For this exercise I calculated the minimum direct gaps of 10 crystals that contain sulfur with PBEsol+D3(BJ), running GPAW, and collected the results in the table below. The crystal structures come from an earlier relaxation with PBEsol. The mean atomic mass in the table is not a result of the calculations. It follows from the formula alone.

```
crystal     structure  minimum direct gap (eV)  mean atomic mass (u)
ZnSiS3             Cc                      2.5                  37.9
MgZnS2            R3m                      2.3                  38.5
Ga2S3            R-3c                      0.8                  47.1
MgZn2CdS4          Cm                      1.9                  49.5
Ga4SeS3            Pm                      1.9                  56.8
Ga2HgS4           I-4                      1.6                  66.9
ZnCdSeS           R3m                      1.1                  72.2
Zn10TeSe8S         Cm                      0.9                  72.3
In4SeS3            Pm                      1.3                  79.3
Cd3SeS2         I-4m2                      0.8                  80.1
```

As a rule, where the minimum direct gap is larger, the mean atomic mass is lower. There are exceptions, such as In4SeS3 and Ga2S3: In4SeS3 has the larger minimum direct gap (1.3 eV against 0.8 eV), yet its mean atomic mass is higher (79.3 u against 47.1 u). I split the table into the 5 crystals that contain selenium and the remaining ones. Their mean minimum direct gaps are 1.2 eV and 1.8 eV.